**Mean nearest-neighbour distance and Poisson's ratio in crystals that contain tellurium**

Here we compare mean nearest-neighbour distance and Poisson's ratio for 8 crystals that contain tellurium. The values come from calculations with SevenNet-0+D3(BJ), run in SevenNet 0.13.0. The calculations do not give the mean atomic mass. It follows directly from the formula. A caution: some of these crystals exist only on paper. Calculations of this kind do not show which ones can be made.

\begin{tabular}{lrrr}
\hline
crystal & mean atomic mass (u) & mean nearest-neighbour distance (Å) & Poisson's ratio \\
\hline
Ga4GeSb2Te (Fmm2) & 90.3 & 2.5438 & 0.35 \\
Li2GePbTe4 (I-4) & 100.5 & 2.7062 & 0.45 \\
Ga5InTe6 (Cm) & 102.4 & 2.5788 & 0.32 \\
InSbTeSe2 (R3m) & 104.4 & 2.8213 & 0.44 \\
Bi2Sb2Te3S3 (R3m) & 114.0 & 2.9181 & 0.38 \\
MgCdHg2Te4 (Pc) & 131.0 & 2.8024 & 0.41 \\
Bi3SbTe4Se2 (Cm) & 141.7 & 2.9859 & 0.36 \\
Bi2Te2Se (Cm) & 150.4 & 3.0180 & 0.36 \\
\hline
\end{tabular}

No clear link between mean nearest-neighbour distance and Poisson's ratio appears here. Compare the two ends. Li2GePbTe4 shows the highest Poisson's ratio, 0.45. Ga5InTe6 shows the lowest Poisson's ratio, 0.32.